Density of states near the Fermi level and net spin moment per atom of films that contain vanadium

Below are density of states near the Fermi level and net spin moment per atom of 8 films that contain vanadium, calculated with r2SCAN using VASP 6.6.1. Relaxation was done separately, with PBE.

| crystal | crystal structure | film | DOS within 0.2 eV of the Fermi level (states/eV per atom) | net moment per atom (μB) |
|---|---|---|---|---|
| V4GaS8(001) | F-43m | 14.6 Å | 0.2 | 0.381 |
| VO2(001) | rutile | 5.7 Å | 0.4 | 0.333 |
| VNi2(010) | Immm | 3.6 Å | 1.0 | 0.838 |
| VPt3(111) | Cu3Au type | 6.8 Å | 1.1 | 0.345 |
| Sr2VO4(001) | I4/mmm | 19.2 Å | 0.3 | 0.143 |
| VSi2(0001) | P6_422 | 6.4 Å | 0.3 | 0.368 |
| V3GaCo3Si2(110) | – | 12 Å, Ga at the surface | 0.4 | 0.308 |
| TiV3Co3Si2(110) | – | 12 Å, Ti at the surface | 0.4 | 0.131 |

In this set, the density of states near the Fermi level shows no clear trend with the net spin moment per atom. The largest net spin moment per atom belongs to VNi2(010) (0.838 μB) and the smallest to TiV3Co3Si2(110) (0.131 μB).